### Films with (100) faces and their calculated minimum direct gap and ionisation energy

I used the unnamed code with HISS to calculate the minimum direct gap and ionisation energy of 7 films with (100) faces, and the table lists the results. The geometry of each crystal comes from a prior relaxation with r2SCAN.

| crystal | crystal structure | film | minimum direct gap (eV) | ionisation energy (eV) |
|---|---|---|---|---|
| BaSrCa2Sb2O(100) | I4mm | 9.6 Å | 0.70 | 2.80 |
| CaPdBN(100) | P4/nmm | 9.3 Å | 0.56 | 3.14 |
| MgNb2S4(100) | Pnnm | 5.7 Å | 0.80 | 4.49 |
| FeAsSe(100) | P2_1/c | 10.7 Å | 1.47 | 5.65 |
| RhP2(100) | P2_1/c | 15.8 Å | 0.58 | 5.77 |
| Ag2S3(100) | Fdd2 | 15.0 Å | 2.26 | 6.24 |
| V2O5(100) | Pmmn | 5.3 Å | 4.74 | 10.11 |

The minimum direct gap ranges from 0.56 eV for CaPdBN(100) to 4.74 eV for V2O5(100). Crystals with a higher ionisation energy mostly have a larger minimum direct gap as well. Compared with MgNb2S4(100), RhP2(100) has a higher ionisation energy, 5.77 eV against 4.49 eV. Its minimum direct gap, however, is smaller: 0.58 eV for RhP2(100) and 0.80 eV for MgNb2S4(100).